Point defects in crystals that contain bromine: defect formation energy and gap between filled and empty levels

The table lists 9 point defects in crystals that contain bromine. For each, it gives the defect formation energy and gap between filled and empty levels. All values were calculated with PBEsol in GPAW.

```json
[
  {"crystal": "CdBiBrO2", "crystal structure": "P2_1/m", "defect": "Cd vacancy, cell of 29 atoms", "defect formation energy (eV)": 4.63, "gap between filled and empty levels (eV)": 0.24},
  {"crystal": "RbBr", "crystal structure": "rock salt", "defect": "H interstitial, cell of 33 atoms", "defect formation energy (eV)": 2.16, "gap between filled and empty levels (eV)": 2.02},
  {"crystal": "Li3Ag3BrCl5", "crystal structure": "P3m1", "defect": "Li vacancy (site 1 of 3), cell of 35 atoms", "defect formation energy (eV)": 3.36, "gap between filled and empty levels (eV)": 0.00},
  {"crystal": "Na5BrCl4", "crystal structure": "R-3m", "defect": "H interstitial, cell of 31 atoms", "defect formation energy (eV)": 2.34, "gap between filled and empty levels (eV)": 1.47},
  {"crystal": "CsK3IBr3", "crystal structure": "Pm-3m", "defect": "Cs vacancy, cell of 31 atoms", "defect formation energy (eV)": 4.85, "gap between filled and empty levels (eV)": 0.00},
  {"crystal": "LiBr", "crystal structure": "wurtzite", "defect": "Li vacancy, cell of 35 atoms", "defect formation energy (eV)": 4.46, "gap between filled and empty levels (eV)": 0.00},
  {"crystal": "Cs3I2Br", "crystal structure": "Cmmm", "defect": "I vacancy, cell of 23 atoms", "defect formation energy (eV)": 3.78, "gap between filled and empty levels (eV)": 0.00},
  {"crystal": "Li2BrCl", "crystal structure": "P3m1", "defect": "Li interstitial, cell of 37 atoms", "defect formation energy (eV)": 1.71, "gap between filled and empty levels (eV)": 0.00},
  {"crystal": "Sb4AsTe4Br", "crystal structure": "–", "defect": "Sb vacancy (site 4 of 4), sheet, cell of 19 atoms", "defect formation energy (eV)": 1.25, "gap between filled and empty levels (eV)": 0.00}
]
```

The gap between filled and empty levels and the defect formation energy show no clear relation in this table. Among these crystals, the Cs vacancy in CsK3IBr3 has the highest defect formation energy. The Sb vacancy in Sb4AsTe4Br has the lowest one. All defects here carry no charge. Atoms are exchanged with the pure elements.